### Results for crystals of space group P-42m: volume per atom and density

The following table holds volume per atom and density of 8 crystals of space group P-42m, as computed with PBEsol in GPAW. Mean atomic mass needs no calculation. The formula fixes it.

```
crystal,volume per atom (Å³),density (g/cm³),mean atomic mass (u)
ZnCdHg2Te4,32.534,6.95,136.17
Cu2HgI4,32.470,6.10,119.33
Mg2CdCu3Sb4,23.947,5.82,83.87
Ga4SbAs2P,23.698,5.09,72.68
Si14GePb,21.186,3.30,42.06
Mg2CdCu3As4,19.901,5.43,65.13
Si6SnC,18.581,3.34,37.40
Mg2CdCu3P4,17.804,4.44,47.56
```

The volume per atom spans from 17.804 Å³ for Mg2CdCu3P4 to 32.534 Å³ for ZnCdHg2Te4. We see a general tendency for a larger volume per atom to go with a higher mean atomic mass. Compare Si14GePb with Mg2CdCu3As4: the volume per atom of Si14GePb is larger (21.186 Å³ against 19.901 Å³), and still its mean atomic mass is lower, at 42.06 u against 65.13 u. We follow one element down its group while the rest stays fixed: Mg2CdCu3P4 17.804 Å³, Mg2CdCu3As4 19.901 Å³, Mg2CdCu3Sb4 23.947 Å³. The volume per atom grows at every step. Averaged over the 3 crystals that contain magnesium, the volume per atom is 20.551 Å³, against 25.694 Å³ for the rest.